### Computed maximum atomic spin moment and gap between filled and empty levels of point defects in crystals that contain zirconium

The table below lists the maximum atomic spin moment and gap between filled and empty levels of 10 point defects in crystals that contain zirconium, calculated with mBJ in VASP 6.6.1. The relaxation of the structures was done separately, with PBEsol, before these calculations.

| crystal | crystal structure | defect | max. spin moment of an atom (μB) | gap between filled and empty levels (eV) |
|---|---|---|---|---|
| ZrTi3O8 | C222 | Ta-doped, cell of 36 atoms | 0.21 | 0.0 |
| ZrGePb2O6 | I4mm | 16.7% N | 0.70 | 0.0 |
| Sr2ZrTiO6 | I4/m | 16.7% F | 0.75 | 0.0 |
| ZrHf3O8 | I-42m | Li interstitial, cell of 25 atoms | 0.27 | 0.5 |
| Zr3HfO8 | I-42m | Ta-doped, cell of 24 atoms | 0.79 | 0.6 |
| ZrO2 | P4_2/nmc | Nb-doped, cell of 24 atoms | 0.90 | 0.9 |
| ZrHf2TiO8 | Pm | 12.5% N | 0.55 | 1.0 |
| Zr2HfTiO8 | P2 | 4.17% As | 0.45 | 2.1 |
| Zr3GeO8 | I-42m | Zr vacancy (4-fold site), cell of 23 atoms | 0.77 | 2.7 |
| ZrHfO4 | P2_1 | 12.5% N | 0.57 | 3.0 |

The smallest maximum atomic spin moment belongs to Ta-doped ZrTi3O8, at 0.21 μB. The largest belongs to Nb-doped ZrO2, at 0.90 μB. I don't see a clear connection between the maximum atomic spin moment and the gap between filled and empty levels in these results.